We calculate the distance to the site's neighbours and change in volume per atom of 18 point defects in crystals that contain iridium with PET-OMAD-S, using UPET, and collect the results below.

```
crystal	crystal structure	defect	mean distance to neighbours (Å)	change in volume (%)
Zr2Ir	I4/mcm	V-doped, cell of 24 atoms	3.18	-1.718
IrSnSe	P2_1/c	P-doped, cell of 36 atoms	2.49	-1.455
Co3IrSi4	R3	Ni-doped, cell of 32 atoms	2.53	-1.335
NiIr11	P-6m2	9.09% Cu	2.67	-1.176
YIr2	cubic Laves	12.5% Zr	3.10	-0.760
SrIr2	I4_1/amd	12.5% La, −1% biaxial strain in the (001) plane	3.20	0.110
Cr3Ir	Pm-3n	Pt-doped, cell of 32 atoms	2.59	0.205
IrSn2	fluorite	Sb-doped, cell of 24 atoms	2.72	0.219
TiZnIr2	Heusler	7.69% W	2.62	0.343
IrGe4	P3_121	Pt-doped, cell of 30 atoms	2.59	0.448
LaIr2	cubic Laves	Ba-doped, cell of 24 atoms	3.25	0.624
Al4CuIr	I422	Zn-doped, cell of 24 atoms	2.62	0.765
Ti6Al16Ir7	Fm-3m	Zr-doped, cell of 29 atoms	3.05	0.845
Ti2PtIrSi4	Pm	12.5% Hf, +1.5% biaxial strain in the (100) plane	2.83	0.883
YIr2Si2	P4/nmm	12.5% Zn	2.50	1.011
PdIr2	I4/mmm	In-doped, cell of 27 atoms	2.74	1.210
PdPtIr2Si4	Pm	6.25% In	2.70	1.793
LaIr2As2	P4/nmm	Sb-doped, cell of 30 atoms	2.70	2.210
```

The change in volume per atom ranges from −1.718 % for V-doped Zr2Ir up to 2.210 % for Sb-doped LaIr2As2. The table shows no clear relation between the distance to the site's neighbours and the change in volume per atom. The distance to the site's neighbours hardly separates P-doped IrSnSe (2.49 Å) from YIr2Si2 with 12.5% Zn (2.50 Å), while the change in volume per atom does: −1.455 % against 1.011 %.